## The gap between filled and empty levels, distance to the site's neighbours and change in volume per atom of sulfur-doped crystals that contain selenium

We report the calculated gap between filled and empty levels, distance to the site's neighbours and change in volume per atom of 9 sulfur-doped crystals that contain selenium. All values come from r2SCAN+D3(BJ) runs in VASP.

| crystal | crystal structure | defect | gap between filled and empty levels (eV) | mean distance to neighbours (Å) | change in volume (%) |
|---|---|---|---|---|---|
| SiSe2 | Ibam | S-doped, cell of 36 atoms | 2.08 | 2.1395 | −0.519 |
| Se | P3_121 | S-doped, cell of 27 atoms | 1.11 | 2.2351 | −0.169 |
| MoSe2 | R3m | S-doped, cell of 36 atoms | 0.98 | 2.4033 | −0.433 |
| W3MoSe8 | P-6m2 | S-doped, cell of 36 atoms | 1.06 | 2.4070 | −0.521 |
| Ga2TeSe | P6_3mc | S-doped, cell of 32 atoms | 0.91 | 2.4095 | −0.646 |
| HgSe | P3_221 | S-doped, cell of 24 atoms | 1.11 | 2.4133 | −0.648 |
| SnSe2 | CdI2 type | S-doped, cell of 27 atoms | 0.97 | 2.6016 | −0.620 |
| Sb4Te5Se | R3m | S-doped, cell of 40 atoms | 0.30 | 2.7047 | −0.400 |
| BiSe | P-3m1 | S-doped, cell of 36 atoms | 0.00 | 2.7642 | −0.445 |

- The largest gap between filled and empty levels belongs to S-doped SiSe2 (2.08 eV), the smallest to S-doped BiSe (0.00 eV).
- In most cases, the distance to the site's neighbours is smaller where the gap between filled and empty levels is larger.
- S-doped HgSe departs from this trend: its gap between filled and empty levels of 1.11 eV exceeds the 0.98 eV of S-doped MoSe2, yet its distance to the site's neighbours of 2.4133 Å is larger than the 2.4033 Å of S-doped MoSe2.